Computed band gaps across crystals of three elements

Listed below are the band gaps of 12 crystals of three elements. The numbers come from calculations with r2SCAN+D4 as the method and the unnamed code as the code. The mean atomic mass in the table is not a calculated result but follows directly from the formula.

```
crystal                    mean atomic mass (u)  band gap (eV)
CsNO3 (Pmmn)                               39.0           3.72
RbCdF3 (cubic perovskite)                  51.0           3.96
BiVO4 (I4_1/amd)                           54.0           2.87
RbZnF3 (cubic perovskite)                  41.6           4.68
GeSb4Te7 (P-3m1)                          121.1           0.43
PbZrO3 (Amm2)                              69.3           3.12
LiBH4 (P6_3mc)                              3.6           7.34
BaZrO3 (cubic perovskite)                  55.3           3.75
GaAsO4 (P3_121)                            34.8           4.17
KNiF3 (cubic perovskite)                   31.0           2.47
K2CO3 (P6_3/mmc)                           23.0           4.15
CsSnI3 (cubic perovskite)                 126.5           0.39
```

Of all crystals in the table, LiBH4 has the largest band gap, at 7.34 eV, and CsSnI3 the smallest, at 0.39 eV. The band gap and the mean atomic mass move mostly in opposite directions: a larger band gap usually goes with a lower mean atomic mass. The tendency does not hold for RbCdF3 compared with KNiF3. With 3.96 eV its band gap is larger than the 2.47 eV of KNiF3, while its mean atomic mass of 51.0 u is higher than 31.0 u. A further exception is RbZnF3: its band gap of 4.68 eV is larger than that of K2CO3 (4.15 eV), yet its mean atomic mass of 41.6 u is higher than that of K2CO3, which is 23.0 u.